The table lists the work function and density of states near the Fermi level of 8 films with (11-20) faces. All values were calculated with WC in SIESTA. Before these calculations, the structures were relaxed with a different method, r2SCAN.

```
crystal,crystal structure,film,work function (eV),DOS within 0.2 eV of the Fermi level (states/eV per atom)
Lu(11-20),hcp,5.2 Å,2.363,1.812
TiSe(11-20),NiAs type,10.1 Å,3.821,0.839
AlCu(11-20),R-3m,4.1 Å,4.331,0.615
TaNbC2(11-20),R-3m,4.7 Å,3.938,0.566
TiMoC2(11-20),R-3m,6.1 Å,3.975,0.523
Al3NiPt(11-20),P3m1,8.2 Å,4.590,0.337
CuAg(11-20),R-3m,9.6 Å,4.109,0.285
Ca2N(11-20),R-3m,3.6 Å,0.784,0.273
```

There is no clear trend between the density of states near the Fermi level and the work function among these crystals. The smallest work function belongs to Ca2N(11-20) (0.784 eV). The largest belongs to Al3NiPt(11-20) (4.590 eV).